# Point defects in crystals that contain barium: density of states near the Fermi level, change in volume per atom and distance to the site's neighbours

Listed below are 8 point defects in crystals that contain barium together with their density of states near the Fermi level, change in volume per atom and distance to the site's neighbours. All values were calculated with r2SCAN using VASP 6.6.1.

<table>
<tr><th>crystal</th><th>crystal structure</th><th>defect</th><th>DOS within 0.4 eV of the Fermi level (states/eV per atom)</th><th>change in volume (%)</th><th>mean distance to neighbours (Å)</th></tr>
<tr><td>BaAlSi</td><td>P-6m2</td><td>Sr-doped, cell of 24 atoms</td><td>0.46</td><td>−1.2</td><td>3.547</td></tr>
<tr><td>Ba5Ga5Sn</td><td>P-6m2</td><td>Hf-doped, cell of 33 atoms</td><td>0.36</td><td>−3.4</td><td>3.358</td></tr>
<tr><td>BaMg14Ga</td><td>Amm2</td><td>1.79% Sn</td><td>0.45</td><td>0.0</td><td>3.238</td></tr>
<tr><td>BaMoO3</td><td>cubic perovskite</td><td>25% K</td><td>0.37</td><td>−2.0</td><td>2.851</td></tr>
<tr><td>BaPd2As2</td><td>P4/mmm</td><td>8.33% Sb</td><td>0.47</td><td>1.4</td><td>2.766</td></tr>
<tr><td>BaAl4</td><td>I4/mmm</td><td>Si-doped, cell of 25 atoms</td><td>0.28</td><td>−0.9</td><td>2.640</td></tr>
<tr><td>BaIr2P2</td><td>I4/mmm</td><td>25% As</td><td>0.40</td><td>2.1</td><td>2.510</td></tr>
<tr><td>BaRh2As2</td><td>I4/mmm</td><td>10% Ru</td><td>0.61</td><td>0.1</td><td>2.411</td></tr>
</table>

Crystals with a larger distance to the site's neighbours tend to have a smaller change in volume per atom. Sr-doped BaAlSi and Hf-doped Ba5Ga5Sn go against this. Although the distance to the site's neighbours of Sr-doped BaAlSi (3.547 Å) is larger than that of Hf-doped Ba5Ga5Sn (3.358 Å), a larger change in volume per atom is obtained for Sr-doped BaAlSi: −1.2 % against −3.4 %. Of all crystals in the table, Hf-doped Ba5Ga5Sn has the smallest change in volume per atom (−3.4 %) and BaIr2P2 with 25% As the largest (2.1 %).